Calculated data: band gap, density of states near the Fermi level, work function and surface energy of 15 films with (010) faces that contain aluminium. Method: PBEsol. Program: VASP.

| crystal | crystal structure | film | band gap (eV) | DOS within 0.2 eV of the Fermi level (states/eV per atom) | work function (eV) | surface energy (J/m²) |
|---|---|---|---|---|---|---|
| SrAl2Ga2(010) | Imm2 | 6.7 Å | 0.0 | 0.53 | 3.9 | 0.884 |
| AlGa(010) | Cm | 4.5 Å | 0.0 | 0.50 | 4.4 | 0.929 |
| Zn2Al3(010) | Immm | 14.2 Å | 0.0 | 0.35 | 4.1 | 1.023 |
| Y2AlSi2Sn(010) | C2/m | 8.3 Å | 0.0 | 0.44 | 3.7 | 1.053 |
| ZnAl4Ag2Pd(010) | Amm2 | 4.5 Å | 0.0 | 0.52 | 4.4 | 1.251 |
| Al2Cu(010) | Cmmm | 5.8 Å | 0.0 | 0.36 | 4.5 | 1.272 |
| AlNi2As(010) | Pmc2_1 | 16.7 Å | 0.0 | 0.44 | 4.7 | 1.313 |
| AlCuAg(010) | Imm2 | 7.9 Å | 0.0 | 0.32 | 4.1 | 1.501 |
| TiAl3NiPt(010) | Amm2 | 5.8 Å | 0.0 | 0.62 | 4.5 | 1.852 |
| Al2CuRh(010) | C2/m | 4.3 Å | 0.0 | 0.74 | 4.3 | 1.902 |
| TiTaAl4(010) | Amm2 | 5.9 Å | 0.0 | 0.61 | 4.4 | 1.975 |
| Al3CoNi2(010) | P2_1/m | 4.0 Å | 0.0 | 0.82 | 4.8 | 2.046 |
| Al2CoPt(010) | Pmc2_1 | 15.5 Å | 0.0 | 0.71 | 4.9 | 2.176 |
| Al4Co3(010) | Cm | 6.8 Å | 0.0 | 1.08 | 4.2 | 2.373 |
| TaAl2Pt(010) | Pmc2_1 | 5.7 Å | 0.0 | 1.08 | 4.0 | 2.440 |

Density of states near the Fermi level and surface energy tend to rise together. Where the density of states near the Fermi level is higher, the surface energy is mostly higher. Compare SrAl2Ga2(010) with AlCuAg(010). SrAl2Ga2(010) has the higher density of states near the Fermi level (0.53 states/eV per atom against 0.32 states/eV per atom), but its surface energy is lower (0.884 J/m² against 1.501 J/m²).